## Table of formation energy and maximum atomic spin moment for crystals that contain manganese

Below are 7 crystals that contain manganese with their formation energy and maximum atomic spin moment. Every value comes from a PBE calculation in VASP 6.6.1.

| crystal | formation energy (eV/atom) | max. spin moment of an atom (μB) |
|---|---|---|
| Y3Mn4Si4 (Immm) | −0.515 | 2.49 |
| MnH4Br2O2 (C2/m) | −0.991 | 4.47 |
| HfTiMn3Fe (P6_3/mmc) | −0.243 | 0.00 |
| MnRu2Ge (Heusler) | −0.249 | 2.98 |
| MnCrBi2 (P-3m1) | 0.296 | 3.66 |
| Lu3Mn2Si3 (Cmcm) | −0.647 | 2.48 |
| ScMnCo (Amm2) | −0.251 | 2.17 |

Of all entries, MnCrBi2 shows the highest formation energy and MnH4Br2O2 the lowest formation energy. Sorting by maximum atomic spin moment leaves the formation energy without a recognisable pattern.